Computed distance to the site's neighbours and change in volume per atom of point defects in crystals that contain lanthanum

For 8 point defects in crystals that contain lanthanum, the distance to the site's neighbours and change in volume per atom given below were calculated with PET-OMAD-S using UPET 0.3.1.

| crystal | crystal structure | defect | mean distance to neighbours (Å) | change in volume (%) |
|---|---|---|---|---|
| Ba2LaTaO6 | R-3 | 16.7% F | 2.242 | 3.2 |
| La5Sb3 | P6_3/mcm | As-doped, cell of 32 atoms | 3.387 | -1.0 |
| LaOs4As12 | Im-3 | Zn-doped, cell of 34 atoms | 2.587 | 0.4 |
| LaSi | Cmcm | 25% Zr | 3.302 | -6.4 |
| La3InN | Pm-3m | 12.5% C | 2.565 | 0.7 |
| La8Pt5Ir | I-4 | 12.5% Hf | 2.720 | -2.1 |
| LaIr2As2 | P4/nmm | Sb-doped, cell of 30 atoms | 2.698 | 2.2 |
| LaAgSb2 | P4/nmm | 6.25% Bi | 2.943 | 0.3 |

The distance to the site's neighbours and the change in volume per atom tend to move in opposite directions: a larger distance to the site's neighbours usually means a smaller change in volume per atom. As-doped La5Sb3 and LaSi with 25% Zr go against this tendency: As-doped La5Sb3 has the larger distance to the site's neighbours (3.387 Å against 3.302 Å), yet its change in volume per atom, -1.0 %, is larger than that of LaSi with 25% Zr, -6.4 %. La8Pt5Ir with 12.5% Hf and Sb-doped LaIr2As2 have nearly the same distance to the site's neighbours, 2.720 Å and 2.698 Å, but clearly different changes in volume per atom, -2.1 % and 2.2 %.